This table gives the lattice parameter a and density for 11 crystals with the bcc structure. The values come from calculations with EAM, done in LAMMPS 22 Jul 2025.

```
crystal	a (Å)	density (g/cm³)
Co	2.811	8.808
Fe	2.866	7.879
Ru	2.991	12.549
V	3.030	6.082
Pt	3.114	21.457
Mo	3.150	10.194
Ta	3.303	16.684
Nb	3.308	8.524
Zr	3.576	6.626
Pb	3.963	11.057
Na	4.291	0.967
```

The lattice parameter a is largest for Na, with 4.291 Å. It is smallest for Co, with 2.811 Å. For these crystals, the density and the lattice parameter a appear unrelated.